Crystals of space group Cmc2_1: computed bulk modulus, maximum zone-centre phonon frequency without LO shift, Debye temperature and mean nearest-neighbour distance

This entry collects bulk modulus, maximum zone-centre phonon frequency without LO shift, Debye temperature and mean nearest-neighbour distance of 16 crystals of space group Cmc2_1, each obtained with MACE-MPA-0 in MACE.

| crystal | bulk modulus (GPa) | max. phonon at Γ, no LO shift (cm⁻¹) | elastic Debye temperature (K) | mean nearest-neighbour distance (Å) |
|---|---|---|---|---|
| LaTaTe4 | 38 | 175 | 154.15 | 2.83 |
| Ba2CaAs2 | 29 | 198 | 183.20 | 3.08 |
| Zn2CdTe3 | 43 | 166 | 190.55 | 2.72 |
| Ca2YInSe5 | 36 | 267 | 215.16 | 2.77 |
| Li2SnO3 | 54 | 627 | 372.35 | 1.96 |
| La2ZrTiO7 | 116 | 851 | 386.70 | 2.05 |
| ZrHf3Si4 | 157 | 370 | 436.24 | 2.57 |
| MoAsP | 152 | 371 | 472.91 | 2.34 |
| Sc2NbO5 | 147 | 610 | 499.27 | 2.03 |
| Ge3N2O3 | 145 | 857 | 525.71 | 1.88 |
| Sc2ZrO5 | 152 | 697 | 561.62 | 2.06 |
| RuMo2N3 | 342 | 546 | 591.77 | 2.12 |
| Al3PN2 | 142 | 625 | 656.42 | 2.00 |
| WMo2N3 | 431 | 632 | 669.39 | 2.17 |
| VMo2N3 | 346 | 577 | 682.76 | 2.12 |
| Mg3Ge2O7 | 166 | 692 | 685.98 | 1.94 |

Among these crystals, the highest Debye temperature belongs to Mg3Ge2O7 and the lowest Debye temperature to LaTaTe4. The bulk modulus tends to follow the Debye temperature: a higher Debye temperature usually comes with a higher bulk modulus.

The tendency does not hold for Al3PN2 and ZrHf3Si4. With a higher Debye temperature (656.42 K against 436.24 K), Al3PN2 still has a lower bulk modulus (142 GPa against 157 GPa). The 5 crystals that contain nitrogen have a mean Debye temperature of 625.21 K, the others one of 378.01 K.